### Data for single layers: calculated ionisation energy and band gap

This table collects calculated ionisation energy and band gap for 14 single layers. The method throughout is HSE06@PBE, and the program is GPAW. All structures were first relaxed with r2SCAN. Only then were the listed properties calculated, with a different method.

```
crystal       ionisation energy (eV)  band gap (eV)
In2Sb4Te3Se6                     5.6           0.61
Sb2AsPSe8                        5.6           1.13
ZrCl2                            4.7           1.15
PbSe                             4.8           1.82
Hf2SeS3                          6.6           1.86
WMo2Se6                          5.4           1.92
Tl2S                             5.0           1.92
GaIn5Te6                         5.7           1.98
Pb2SeS                           4.8           2.00
Zr4SeS7                          6.9           2.05
InI3                             7.0           2.71
HgBr2                            7.8           3.28
Mg2Br3Cl                         7.5           4.76
SbPO4                            7.7           5.95
```

- Of the crystals listed, HgBr2 has the highest ionisation energy, at 7.8 eV, and ZrCl2 has the lowest ionisation energy, at 4.7 eV.
- The ionisation energy and the band gap tend to go together here. Where the ionisation energy is higher, the band gap is mostly larger as well.
- One exception is In2Sb4Te3Se6. Its ionisation energy is higher than that of Pb2SeS (5.6 eV against 4.8 eV), yet its band gap is smaller (0.61 eV against 2.00 eV).
- HgBr2 and SbPO4 have nearly the same ionisation energy (7.8 eV and 7.7 eV), but clearly different band gaps: 3.28 eV and 5.95 eV.